# Formation energy, elastic constant C33, bulk modulus and Young's modulus of crystals of space group P-4m2 that contain molybdenum

Listed here are 14 crystals of space group P-4m2 that contain molybdenum together with their formation energy, elastic constant C33, bulk modulus and Young's modulus, which were obtained from MACE-MPA-0 calculations in MACE.

| crystal | formation energy (eV/atom) | C33 (GPa) | bulk modulus (GPa) | Young's modulus (GPa) |
|---|---|---|---|---|
| Nb2Co8CuMo | -0.040 | 290 | 205 | 207.2 |
| TiIr2Mo5 | -0.223 | 314 | 237 | 182.4 |
| MoSiC2 | 0.228 | 291 | 154 | 179.7 |
| TiCo3Pt3Mo | -0.317 | 346 | 242 | 298.8 |
| Co4Ni3Mo | 0.021 | 324 | 215 | 290.0 |
| TiCo3Ir3Mo | -0.321 | 402 | 269 | 362.6 |
| TiCo3Ru3Mo | -0.105 | 324 | 227 | 265.6 |
| NbIr2Mo5 | -0.167 | 340 | 227 | 218.8 |
| NiPd2MoGe2 | -0.228 | 229 | 147 | 73.6 |
| Ga2Fe3Mo3C2 | 0.024 | 384 | 230 | 253.0 |
| TaNb2Co8Mo | -0.128 | 326 | 231 | 209.4 |
| FeCo3Cu3Mo | 0.159 | 231 | 170 | 202.9 |
| TiCo3Rh3Mo | -0.263 | 339 | 233 | 298.9 |
| TaIr2Mo5 | -0.169 | 369 | 256 | 218.5 |

At the upper end of the range of formation energy lies MoSiC2 with 0.228 eV/atom, and at the lower end TiCo3Ir3Mo with -0.321 eV/atom. There is a general tendency for the formation energy to be lower where the bulk modulus is higher. One deviation concerns Ga2Fe3Mo3C2 and NiPd2MoGe2, where the bulk modulus is higher for Ga2Fe3Mo3C2 (230 GPa, compared with 147 GPa for NiPd2MoGe2) but the formation energy of Ga2Fe3Mo3C2 (0.024 eV/atom) is higher than that of NiPd2MoGe2 (-0.228 eV/atom).